**Computed band gap, volume per atom and density of selected crystals that contain scandium**

For 8 crystals that contain scandium, the band gap, volume per atom and density were calculated in CP2K with PBE. The results are tabulated here.

```
crystal    structure  band gap (eV)  volume per atom (Å³)  density (g/cm³)
ScAlO3          Pnma           4.61                  9.54            4.174
Sc2O3          P-3m1           3.40                 11.22            4.081
Y2ScAlO6      P4/mmm           2.40                 11.59            4.954
NaScO2          R-3m           4.07                 12.06            3.440
ScGaN2         P-4m2           1.81                 13.25            4.470
Ca2ScTaO6       Pmm2           2.91                 13.34            5.005
Li2ScInI6      Fm-3m           1.74                 46.77            3.320
Rb3ScI6        Fm-3m           2.35                 51.70            3.414
```

Where the volume per atom is larger, the band gap is usually smaller. One case against the trend: for NaScO2 the volume per atom is 12.06 Å³ and the band gap is 4.07 eV, for Sc2O3 the volume per atom is 11.22 Å³ and the band gap is 3.40 eV. The larger volume per atom here comes with the larger band gap. Rb3ScI6 has the largest volume per atom in the table (51.70 Å³), and ScAlO3 has the smallest volume per atom (9.54 Å³). Of the listed crystals, 5 contain oxygen. Their mean volume per atom is 11.55 Å³, against 37.24 Å³ for the remainder.

Not all crystals here are known to be makeable. Some exist only as calculated structures.